### Maximum zone-centre phonon frequency without LO shift, band gap and minimum optical phonon frequency for a set of crystals that contain tungsten

The table covers 9 crystals that contain tungsten. Each row gives maximum zone-centre phonon frequency without LO shift, band gap and minimum optical phonon frequency as calculated with vdW-DF-C09, using SIESTA 5.4.2.

<table>
<tr><th>crystal</th><th>structure</th><th>max. phonon at Γ, no LO shift (cm⁻¹)</th><th>band gap (eV)</th><th>min. optical phonon at Γ (cm⁻¹)</th></tr>
<tr><td>WO3</td><td>ReO3 type</td><td>590.69</td><td>0.44</td><td>-249.22</td></tr>
<tr><td>WO3</td><td>P4/ncc</td><td>1052.80</td><td>1.03</td><td>-63.11</td></tr>
<tr><td>WSe2</td><td>P6_3/mmc</td><td>300.38</td><td>0.91</td><td>29.01</td></tr>
<tr><td>WMoSe4</td><td>P-6m2</td><td>346.35</td><td>0.81</td><td>30.13</td></tr>
<tr><td>WS2</td><td>P6_3/mmc</td><td>435.86</td><td>0.85</td><td>30.96</td></tr>
<tr><td>RuW</td><td>WC type</td><td>174.81</td><td>0.00</td><td>119.31</td></tr>
<tr><td>ZrHfW2Mo2</td><td>Imm2</td><td>325.02</td><td>0.00</td><td>131.54</td></tr>
<tr><td>RhW</td><td>WC type</td><td>188.77</td><td>0.00</td><td>141.03</td></tr>
<tr><td>VWC2</td><td>Pmm2</td><td>649.00</td><td>0.00</td><td>211.98</td></tr>
</table>

Crystals with a higher minimum optical phonon frequency mostly have a smaller band gap, though not without exception. Against this tendency, WSe2 has a higher minimum optical phonon frequency than WO3 (ReO3 type) (29.01 cm⁻¹ against -249.22 cm⁻¹) and yet a larger band gap (0.91 eV against 0.44 eV). I list imaginary phonon frequencies as negative numbers here. Any negative entry therefore means that the structure is not stable in this form.